For 8 films that contain nitrogen, the table gives the mean nearest-neighbour distance, density of states near the Fermi level and surface energy as calculated in the unnamed code at the r2SCAN level.

```
crystal           crystal structure    film  mean nearest-neighbour distance (Å)  DOS within 0.2 eV of the Fermi level (states/eV per atom)  surface energy (J/m²)
Hf2TiN3(100)                 P2_1/m  16.2 Å                               2.1331                                                        0.4                  2.637
Ta2CN(110)                   Cmc2_1   4.1 Å                               2.0757                                                        0.6                  2.807
Hf2Ti2C3N(11-20)               R-3m   4.7 Å                               2.1399                                                        0.4                  3.652
Hf2NbVN4(010)                    Cm   4.7 Å                               2.0581                                                        0.5                  2.775
ThN(001)                  rock salt  15.4 Å                               2.4769                                                        0.4                  1.255
VMoN2(11-20)                  P-6m2   5.6 Å                               1.9955                                                        0.7                  2.801
HfN(10-10)                NiAs type  13.5 Å                               2.2324                                                        0.3                  2.215
HfTiNbN3(11-20)                P3m1   6.2 Å                               2.0437                                                        0.5                  2.647
```

The mean nearest-neighbour distance and the density of states near the Fermi level tend to move in opposite directions: a larger mean nearest-neighbour distance usually comes with a lower density of states near the Fermi level. The tendency does not hold for Ta2CN(110) and HfTiNbN3(11-20). Although Ta2CN(110) has a larger mean nearest-neighbour distance (2.0757 Å against 2.0437 Å), its density of states near the Fermi level of 0.6 states/eV per atom is higher than the 0.5 states/eV per atom of HfTiNbN3(11-20).